# Table of formation energy and volume per atom for crystals of space group P4/mnc

Using VASP at the PBE level, we calculated the formation energy and volume per atom of 10 crystals of space group P4/mnc. The results are tabulated below. Note on the mean atomic mass: it follows from the composition and is not an output of the calculations.

| crystal | formation energy (eV/atom) | volume per atom (Å³) | mean atomic mass (u) |
|---|---|---|---|
| V2RuB2 | −0.618 | 10.1 | 45 |
| K2SnCl6 | −1.487 | 30.2 | 46 |
| Nb2CoB2 | −0.584 | 11.4 | 53 |
| Rb2SnCl6 | −1.515 | 31.5 | 56 |
| Ag2SnCl6 | −0.720 | 29.8 | 61 |
| V2OsB2 | −0.619 | 10.2 | 63 |
| K2SnBr6 | −1.277 | 35.5 | 75 |
| K2PbBr6 | −1.144 | 36.3 | 85 |
| Ta2CoC2 | 0.019 | 10.6 | 89 |
| K2SnI6 | −0.970 | 44.0 | 106 |

Crystals with a higher formation energy generally have a smaller volume per atom, although the trend is not without exceptions. Compare K2SnI6 with K2SnCl6: the former has the higher formation energy, at −0.970 eV/atom against −1.487 eV/atom, but its volume per atom of 44.0 Å³ is larger than the 30.2 Å³ of K2SnCl6. In the series K2SnCl6 30.2 Å³, K2SnBr6 35.5 Å³, K2SnI6 44.0 Å³, where only one element changes down a group, the volume per atom rises at every step.